# Calculated formation energy, mean nearest-neighbour distance and band gap of crystals that contain oxygen

We calculated the formation energy, mean nearest-neighbour distance and band gap of 14 crystals that contain oxygen using LAK as implemented in VASP, and the results are collected in the following table.

\begin{tabular}{lrrr}
\hline
crystal & formation energy (eV/atom) & mean nearest-neighbour distance (Å) & band gap (eV) \\
\hline
ZrSiO4 (F-43m) & -3.27 & 1.68 & 4.9 \\
Y3MgO (Pm-3m) & -1.32 & 2.65 & 0.0 \\
WMoPb2O8 (I-4) & -2.23 & 1.93 & 3.4 \\
CaZrO3 (cubic perovskite) & -3.46 & 2.24 & 4.0 \\
NbVBi2O8 (I-4m2) & -2.21 & 1.90 & 3.2 \\
Ca3InO (Pm-3m) & -1.55 & 2.66 & 0.0 \\
Ca2TiPbO6 (Fm-3m) & -2.53 & 2.15 & 2.4 \\
SbO2 (C2/c) & -1.67 & 2.00 & 2.9 \\
BaTi2PbO6 (P4/mmm) & -3.05 & 2.16 & 2.3 \\
K2GeSnO4 (C2) & -1.78 & 2.07 & 3.0 \\
TiGeN2O (Cc) & -1.35 & 1.82 & 3.0 \\
Sr4MgCdSi4O14 (P-4) & -3.15 & 1.81 & 4.5 \\
BaZrAl2O6 (R32) & -3.17 & 2.01 & 3.5 \\
RuO2 (rutile) & -1.36 & 1.96 & 0.0 \\
\hline
\end{tabular}

The formation energy of TiGeN2O (-1.35 eV/atom) is close to that of RuO2 (-1.36 eV/atom), yet the two differ markedly in band gap, with 3.0 eV against 0.0 eV. In general, a higher formation energy goes along with a smaller band gap in this set. This trend does not hold for every pair, however. Of K2GeSnO4 and BaTi2PbO6, K2GeSnO4 has the higher formation energy (-1.78 eV/atom against -3.05 eV/atom), yet its band gap (3.0 eV) is larger than that of BaTi2PbO6 (2.3 eV). A mean band gap of 4.1 eV is found for the 3 crystals that contain zirconium, against 2.2 eV for the remaining crystals.